Calculated maximum atomic spin moment and density of states near the Fermi level of point defects in crystals that contain cobalt

Using PBEsol as implemented in the unnamed code, the maximum atomic spin moment and density of states near the Fermi level were calculated for 12 point defects in crystals that contain cobalt. The results are shown below.

```json
[
  {"crystal": "Ca2Co2O5", "crystal structure": "Pbam", "defect": "Zn-doped, cell of 36 atoms", "max. spin moment of an atom (μB)": 1.70, "DOS within 0.4 eV of the Fermi level (states/eV per atom)": 0.555},
  {"crystal": "CoCuPt2", "crystal structure": "Pmmm", "defect": "25% Pd", "max. spin moment of an atom (μB)": 1.99, "DOS within 0.4 eV of the Fermi level (states/eV per atom)": 0.961},
  {"crystal": "CoAg", "crystal structure": "R-3m", "defect": "Mg-doped, cell of 32 atoms", "max. spin moment of an atom (μB)": 1.78, "DOS within 0.4 eV of the Fermi level (states/eV per atom)": 1.106},
  {"crystal": "Li3FeCo2O6", "crystal structure": "C2/m", "defect": "O vacancy (next to 2 Co, 1 Fe and 3 Li), cell of 35 atoms", "max. spin moment of an atom (μB)": 3.61, "DOS within 0.4 eV of the Fermi level (states/eV per atom)": 0.280},
  {"crystal": "In4Co7Au", "crystal structure": "P2/m", "defect": "Al-doped, cell of 24 atoms", "max. spin moment of an atom (μB)": 1.89, "DOS within 0.4 eV of the Fermi level (states/eV per atom)": 1.155},
  {"crystal": "Co3Sn2S2", "crystal structure": "R-3m", "defect": "S-on-Co antisite, cell of 28 atoms", "max. spin moment of an atom (μB)": 0.42, "DOS within 0.4 eV of the Fermi level (states/eV per atom)": 0.551},
  {"crystal": "La2Co3", "crystal structure": "Cmce", "defect": "5.56% Fe", "max. spin moment of an atom (μB)": 1.78, "DOS within 0.4 eV of the Fermi level (states/eV per atom)": 1.095},
  {"crystal": "TiNbCo4", "crystal structure": "F-43m", "defect": "Co-on-Nb antisite, cell of 24 atoms", "max. spin moment of an atom (μB)": 1.18, "DOS within 0.4 eV of the Fermi level (states/eV per atom)": 1.470},
  {"crystal": "FeCoNi6", "crystal structure": "P4/mmm", "defect": "Co-on-Ni antisite (next to 4 Fe and 8 Ni), cell of 32 atoms", "max. spin moment of an atom (μB)": 2.77, "DOS within 0.4 eV of the Fermi level (states/eV per atom)": 1.131},
  {"crystal": "Mn2GaCo4Si", "crystal structure": "R-3m", "defect": "Mn vacancy, cell of 31 atoms", "max. spin moment of an atom (μB)": 2.59, "DOS within 0.4 eV of the Fermi level (states/eV per atom)": 0.618},
  {"crystal": "CoNi9Pd2", "crystal structure": "P4/mmm", "defect": "Pd-on-Ni antisite (site 2 of 4), cell of 48 atoms", "max. spin moment of an atom (μB)": 1.83, "DOS within 0.4 eV of the Fermi level (states/eV per atom)": 1.414},
  {"crystal": "Co3CuN", "crystal structure": "Pm-3m", "defect": "N vacancy, cell of 34 atoms", "max. spin moment of an atom (μB)": 1.46, "DOS within 0.4 eV of the Fermi level (states/eV per atom)": 1.162}
]
```

Knowing the density of states near the Fermi level of a crystal here tells us little about its maximum atomic spin moment. The maximum atomic spin moment ranges from 0.42 μB for the S-on-Co antisite in Co3Sn2S2 up to 3.61 μB for the O vacancy in Li3FeCo2O6. An almost equal density of states near the Fermi level does not guarantee a similar maximum atomic spin moment. Zn-doped Ca2Co2O5 and the S-on-Co antisite in Co3Sn2S2 have densities of states near the Fermi level of 0.555 states/eV per atom and 0.551 states/eV per atom, yet maximum atomic spin moments of 1.70 μB and 0.42 μB.